Crystals of space group P-43m that contain bromine and their maximum zone-centre phonon frequency without LO shift, formation energy, minimum optical phonon frequency and lattice parameter a

The calculations cover 6 crystals of space group P-43m that contain bromine. They were run with PET-OMat-S in UPET 0.3.1. The table collects the resulting maximum zone-centre phonon frequency without LO shift, formation energy, minimum optical phonon frequency and lattice parameter a.

```json
[
  {"crystal": "Ba4GeBr4", "max. phonon at Γ, no LO shift (cm⁻¹)": 120.44, "formation energy (eV/atom)": -1.5787, "min. optical phonon at Γ (cm⁻¹)": 34.6, "a (Å)": 7.59},
  {"crystal": "Sr4GeBr4", "max. phonon at Γ, no LO shift (cm⁻¹)": 149.05, "formation energy (eV/atom)": -1.5171, "min. optical phonon at Γ (cm⁻¹)": 46.4, "a (Å)": 7.23},
  {"crystal": "Ca4GeBr4", "max. phonon at Γ, no LO shift (cm⁻¹)": 211.50, "formation energy (eV/atom)": -1.4221, "min. optical phonon at Γ (cm⁻¹)": 45.4, "a (Å)": 6.88},
  {"crystal": "Mg4GeBr4", "max. phonon at Γ, no LO shift (cm⁻¹)": 252.91, "formation energy (eV/atom)": -0.8124, "min. optical phonon at Γ (cm⁻¹)": -73.1, "a (Å)": 6.49},
  {"crystal": "Li4BrN", "max. phonon at Γ, no LO shift (cm⁻¹)": 735.46, "formation energy (eV/atom)": -0.5897, "min. optical phonon at Γ (cm⁻¹)": 117.3, "a (Å)": 4.99},
  {"crystal": "Au4BrN", "max. phonon at Γ, no LO shift (cm⁻¹)": 603.37, "formation energy (eV/atom)": 0.4911, "min. optical phonon at Γ (cm⁻¹)": 23.9, "a (Å)": 5.20}
]
```

The order by lattice parameter a is the exact reverse of the order by maximum zone-centre phonon frequency without LO shift. There is no exception. The lattice parameter a is largest for Ba4GeBr4 (7.59 Å). It is smallest for Li4BrN (4.99 Å). In the phonon table, a negative frequency stands for an imaginary one. An imaginary frequency means that the structure is not stable in this form.